Results for crystals of the WC type: density of states near the Fermi level and Fermi velocity

The table lists density of states near the Fermi level and Fermi velocity for 15 crystals of the WC type, calculated with r2SCAN in Quantum ESPRESSO. The geometries were taken from a previous relaxation with PBEsol. The mean atomic mass is not a calculated result. It follows from the chemical formula.

```
crystal,DOS within 0.2 eV of the Fermi level (states/eV per atom),mean Fermi velocity (×10⁵ m/s),mean atomic mass (u)
SiC,0.3,11.40,20
BN,0.2,9.27,12
LiPd,0.3,7.96,57
MoP,0.4,6.60,63
PtMo,0.7,5.99,146
MoC,0.2,5.90,54
CoCu,0.6,4.92,61
CoRh,0.7,4.91,81
CrP,0.5,4.29,41
TaC,0.8,3.83,96
ZrHf,0.8,3.67,135
NbP,0.2,3.56,62
TiAl,1.1,3.32,37
CuIr,1.1,3.18,128
TiCu,1.0,3.11,56
```

The highest Fermi velocity in the table belongs to SiC (11.40 ×10⁵ m/s), the lowest to TiCu (3.11 ×10⁵ m/s). The data show a tendency for Fermi velocity to decrease as density of states near the Fermi level increases: entries with a higher density of states near the Fermi level mostly have a lower Fermi velocity.

PtMo and NbP do not follow this tendency. PtMo has the higher density of states near the Fermi level (0.7 states/eV per atom against 0.2 states/eV per atom), but its Fermi velocity is higher (5.99 ×10⁵ m/s against 3.56 ×10⁵ m/s). Separating the 3 crystals that contain copper from the others gives mean Fermi velocities of 3.74 ×10⁵ m/s and 5.89 ×10⁵ m/s, respectively.